### Table of distance to the site's neighbours, change in volume per atom and substitution energy for point defects in crystals that contain tellurium

The values in this table are calculated distance to the site's neighbours, change in volume per atom and substitution energy for 13 point defects in crystals that contain tellurium, obtained with PBE+D3(BJ) as implemented in VASP.

```
crystal,crystal structure,defect,mean distance to neighbours (Å),change in volume (%),substitution energy (eV)
WMoTe2S2,P-6m2,"Al-doped, cell of 24 atoms",2.440,0.1,1.91
Bi2Sb2Te5Se,Cm,"Sn-doped, cell of 30 atoms",3.111,-1.0,0.06
ZrTiTe4,P2/m,"Al-doped, cell of 24 atoms",2.798,1.7,1.71
Sb2Te3,R-3m,"As-doped, cell of 35 atoms",2.958,-1.8,0.63
GaIn3Te2Se2,P3m1,"Al-doped, cell of 32 atoms",2.529,-1.0,-0.24
TaMoTe2S2,P-6m2,"Nb-doped, cell of 24 atoms",2.800,0.2,-0.37
In2BiSbTe6,Cm,"Pb-doped, cell of 30 atoms",3.149,0.3,0.28
ScSbTe2Se,R3m,"Bi-doped, cell of 35 atoms",3.008,-0.6,1.80
Te,P3_221,"Sb-doped, cell of 27 atoms",2.928,-0.7,-0.04
NbReTeS3,P3m1,"P-doped, cell of 24 atoms",2.411,-0.9,-1.01
MoTeSe,P6_3mc,"Cl-doped, +1% biaxial strain in the (0001) plane, cell of 24 atoms",2.505,-0.2,0.66
Zr2Te2SeS,P3m1,"Br-doped, cell of 24 atoms",2.822,-0.7,-1.28
Sb2TeSe2,R-3m,"As-doped, cell of 35 atoms",2.939,-1.7,0.76
```

The highest substitution energy in the table belongs to Al-doped WMoTe2S2, at 1.91 eV, and the lowest to Br-doped Zr2Te2SeS, at -1.28 eV. Here the substitution energy shows no consistent relation to the change in volume per atom.

The defects are in the neutral charge state, and their energies are given for exchange of atoms with the pure elements.